### Table of lattice parameter a and density of states near the Fermi level for crystals of space group Fm-3m that contain oxygen

The table below holds the lattice parameter a and density of states near the Fermi level of 8 crystals of space group Fm-3m that contain oxygen. All values were calculated with LDA in the unnamed code.

| crystal | a (Å) | DOS within 0.2 eV of the Fermi level (states/eV per atom) |
|---|---|---|
| La2MnFeO6 | 7.55 | 0.42 |
| BaLaFe2O6 | 7.61 | 0.34 |
| La2AlRuO6 | 7.62 | 0.42 |
| La2CoRuO6 | 7.67 | 0.54 |
| La2MnRuO6 | 7.67 | 0.29 |
| BaLaTi2O6 | 7.81 | 0.24 |
| La2RuSbO6 | 7.99 | 0.28 |
| BaSrNb2O6 | 8.03 | 0.24 |

A higher density of states near the Fermi level mostly goes with a smaller lattice parameter a. An exception is La2CoRuO6: its density of states near the Fermi level is higher than that of BaLaFe2O6 (0.54 states/eV per atom against 0.34 states/eV per atom), yet its lattice parameter a is larger (7.67 Å against 7.61 Å).

Whether every one of these crystals can be made is not settled by such calculations. Some exist only on paper.